### Overview of bulk modulus, Poisson's ratio and elastic constant C33 in crystals of three elements

Below are the bulk modulus, Poisson's ratio and elastic constant C33 of 6 crystals of three elements. All values come from EAM calculations run in LAMMPS.

```
crystal    structure  bulk modulus (GPa)  Poisson's ratio  C33 (GPa)
NiAu2Pd       P4/mmm              161.95            0.388     175.18
Zr2TiAl       P4/mmm               87.40            0.382      86.44
Fe2Ni3Pt3       P4mm              186.69            0.370     183.65
AlCuAg2         P3m1              106.69            0.364     149.37
Ti2CuAg         P3m1              105.06            0.355     181.47
CoNi2Cu        I-4m2              167.91            0.305     222.30
```

In general, a higher bulk modulus goes with a higher elastic constant C33 in this table. NiAu2Pd is an exception to this: its bulk modulus is higher than that of Ti2CuAg (161.95 GPa against 105.06 GPa), yet its elastic constant C33 is lower (175.18 GPa against 181.47 GPa).